We calculated volume per atom and density for 9 crystals that contain nickel with WC, running Quantum ESPRESSO 7.5. The values follow. The mean atomic mass is not a calculated result but follows from the formula.

| crystal | mean atomic mass (u) | volume per atom (Å³) | density (g/cm³) |
|---|---|---|---|
| LaNi2B2C (I4/mmm) | 48.3 | 11.434 | 7.0 |
| Ni2Ge (P6_3/mmc) | 63.3 | 11.466 | 9.2 |
| MnNi (CsCl type) | 56.8 | 11.853 | 8.0 |
| NiCu2Ag (P-3m1) | 73.4 | 12.583 | 9.7 |
| LaNiC2 (Amm2) | 55.4 | 13.576 | 6.8 |
| ScNiSb (half-Heusler) | 75.1 | 18.375 | 6.8 |
| LuNiSb (half-Heusler) | 118.5 | 19.682 | 10.0 |
| YNiSb (half-Heusler) | 89.8 | 20.612 | 7.2 |
| NiTe2 (CdI2 type) | 104.6 | 22.087 | 7.9 |

Where the volume per atom is larger, the mean atomic mass is mostly higher too. The tendency fails for LaNiC2 and Ni2Ge: volume per atom 13.576 Å³ against 11.466 Å³, mean atomic mass 55.4 u against 63.3 u. The crystal with the larger volume per atom, LaNiC2, has the lower mean atomic mass.